**Work function and mean nearest-neighbour distance of films with (10-10) faces**

Below are 9 films with (10-10) faces with their work function and mean nearest-neighbour distance. The values come from calculations with PBEsol, run in GPAW.

```json
[
  {"crystal": "Na3Bi(10-10)", "crystal structure": "P6_3/mmc", "film": "9.4 Å", "work function (eV)": 3.11, "mean nearest-neighbour distance (Å)": 3.02},
  {"crystal": "YGaPt(10-10)", "crystal structure": "P-62m", "film": "12.6 Å", "work function (eV)": 3.40, "mean nearest-neighbour distance (Å)": 2.71},
  {"crystal": "Pt2SnPb(10-10)", "crystal structure": "–", "film": "7 Å, Pb at the surface", "work function (eV)": 4.01, "mean nearest-neighbour distance (Å)": 2.68},
  {"crystal": "PtSn(10-10)", "crystal structure": "NiAs type", "film": "7.1 Å", "work function (eV)": 4.38, "mean nearest-neighbour distance (Å)": 2.67},
  {"crystal": "Ag(10-10)", "crystal structure": "–", "film": "10 Å, Ag at the surface", "work function (eV)": 4.54, "mean nearest-neighbour distance (Å)": 2.82},
  {"crystal": "Cu(10-10)", "crystal structure": "hcp", "film": "8.7 Å", "work function (eV)": 4.73, "mean nearest-neighbour distance (Å)": 2.49},
  {"crystal": "Al3Pt2(10-10)", "crystal structure": "P-3m1", "film": "10.9 Å", "work function (eV)": 4.79, "mean nearest-neighbour distance (Å)": 2.48},
  {"crystal": "FeSe(10-10)", "crystal structure": "–", "film": "10 Å, Se at the surface", "work function (eV)": 4.96, "mean nearest-neighbour distance (Å)": 2.44},
  {"crystal": "Ge3Sn3Cl2(10-10)", "crystal structure": "–", "film": "11 Å, H-capped, Cl at the surface", "work function (eV)": 5.89, "mean nearest-neighbour distance (Å)": 2.41}
]
```

The work function and the mean nearest-neighbour distance tend to move in opposite directions. A larger work function mostly goes with a smaller mean nearest-neighbour distance. Ag(10-10) is an exception. Its work function is larger than that of Pt2SnPb(10-10) (4.54 eV against 4.01 eV). But its mean nearest-neighbour distance is larger: 2.82 Å against 2.68 Å. The work function ranges from 3.11 eV for Na3Bi(10-10) to 5.89 eV for Ge3Sn3Cl2(10-10).